Here I collect 14 crystals that contain zirconium together with their maximum zone-centre phonon frequency without LO shift, formation energy, density and minimum optical phonon frequency. All values come from my own SevenNet-0 calculations in SevenNet.

```
crystal      structure  max. phonon at Γ, no LO shift (cm⁻¹)  formation energy (eV/atom)  density (g/cm³)  min. optical phonon at Γ (cm⁻¹)
BaSr2Zr3O9       P-3m1                                801.22                     -3.2375            5.388                           -126.5
Zr4Pt3RuSi4         Pm                                337.15                     -1.1031            9.729                             69.4
CaZrO3            P4mm                                589.63                     -3.1596            3.990                             77.4
Zr2AgSbO6       P4/mmm                                734.13                     -2.0387            6.016                           -266.4
ZrHfPb2O6         P4mm                                751.44                     -2.5307            8.707                            -52.0
Zr2Pb3O7        I4/mmm                                680.79                     -2.1659            8.093                           -114.9
ZrNbGe2O6       P4/mmm                                761.91                     -1.9094            5.073                           -340.6
Zr3Au            Pm-3n                                147.70                     -0.2948            9.234                             64.8
BaSrZr2O6        I-42m                                768.12                     -3.2594            5.618                            -55.9
LiZr2GaO6       P4/mmm                                747.05                     -2.1148            4.253                           -266.3
Ca2ZrRuO6        Fm-3m                                846.80                     -2.4072            4.636                           -230.8
Sr5Zr3Si8           C2                                371.80                     -0.4561            4.068                             71.5
SrZrRuPbO6        Pmmm                                720.09                     -2.0812            7.031                           -198.6
CaZrAl2O6          R32                                773.11                     -3.0722            4.619                           -201.1
```

On the whole, crystals with a higher formation energy have a lower maximum zone-centre phonon frequency without LO shift, though the rule is not strict. I would point to ZrNbGe2O6 and CaZrO3 as a case that goes against this. Although ZrNbGe2O6 has the higher formation energy (-1.9094 eV/atom, compared with -3.1596 eV/atom), its maximum zone-centre phonon frequency without LO shift (761.91 cm⁻¹) is higher than that of CaZrO3 (589.63 cm⁻¹). If we sort the table by formation energy, BaSrZr2O6 comes at one end with -3.2594 eV/atom and Zr3Au at the other with -0.2948 eV/atom.

If you see a negative value among these phonon frequencies, read it as imaginary. Such a mode shows that the crystal is not stable in this form. Calculations of this kind leave open whether each of these crystals can be made. A few exist only on paper.